## Volume per atom, maximum zone-centre phonon frequency without LO shift and Poisson's ratio across crystals of space group Cmmm that contain ruthenium

The table below holds calculated values of volume per atom, maximum zone-centre phonon frequency without LO shift and Poisson's ratio for 9 crystals of space group Cmmm that contain ruthenium. All of them come from PET-OMat-S runs in UPET.

| crystal | volume per atom (Å³) | max. phonon at Γ, no LO shift (cm⁻¹) | Poisson's ratio |
|---|---|---|---|
| Ag2Ir3Ru5 | 14.717 | 216.5 | 0.2976 |
| Cu3Ru | 12.459 | 260.1 | 0.3274 |
| Al6NiRh2Ru3 | 13.338 | 364.3 | 0.2682 |
| Al6Co2RhRu3 | 12.944 | 400.9 | 0.2525 |
| TiRuS4 | 18.698 | 406.2 | 0.3765 |
| RuSiS4 | 17.394 | 432.1 | 0.2921 |
| TiNbRu2O8 | 11.199 | 703.7 | 0.3285 |
| Ta3RuO8 | 11.786 | 744.4 | 0.3237 |
| TaV4RuO12 | 10.796 | 832.5 | 0.2932 |

Al6Co2RhRu3 shows the lowest Poisson's ratio, 0.2525, and TiRuS4 the highest, 0.3765. Sorting by the Poisson's ratio leaves the maximum zone-centre phonon frequency without LO shift without any clear pattern. Nearly equal Poisson's ratios, 0.2976 for Ag2Ir3Ru5 and 0.2932 for TaV4RuO12, come with maximum zone-centre phonon frequencies without LO shift that differ clearly, 216.5 cm⁻¹ and 832.5 cm⁻¹.